### Band gaps of crystals that contain gallium

This brief covers 12 crystals that contain gallium. Their band gaps were calculated with rSCAN, run in GPAW. Structures come from an earlier relaxation with HSE06. Unlike the other columns, the mean atomic mass comes from the formula alone.

```
crystal,structure,band gap (eV),mean atomic mass (u)
AlGa2Ag3S6,P31c,1.5,56.87
Ga2PN,Cm,0.6,46.11
GaBN2,P-4m2,3.7,27.14
GaB3N4,P-43m,4.3,19.77
Ga3BN4,P-43m,3.1,34.50
Al5Ga3P4N4,P1,0.7,32.75
GaAsO3,R3m,3.1,38.53
GaN,zinc blende,2.3,41.87
Ga2CdSiAs4,I-42m,0.8,72.45
GaP,zinc blende,1.9,50.35
GaSb,zinc blende,0.4,95.74
Ga2SbP,P-4m2,0.5,73.05
```

- GaB3N4 has the largest band gap (4.3 eV), while GaSb has the smallest band gap (0.4 eV).
- As a tendency, a higher mean atomic mass goes with a smaller band gap.
- Compare GaN with Al5Ga3P4N4: the mean atomic mass is 41.87 u against 32.75 u, so higher for GaN, while the band gap of GaN is larger, 2.3 eV against 0.7 eV.
- Similarly, AlGa2Ag3S6 has a higher mean atomic mass than Ga2PN, at 56.87 u compared with 46.11 u, while its band gap is larger, at 1.5 eV compared with 0.6 eV.
- The mean band gap is 3.7 eV over the 3 crystals that contain boron and 1.3 eV over the remainder.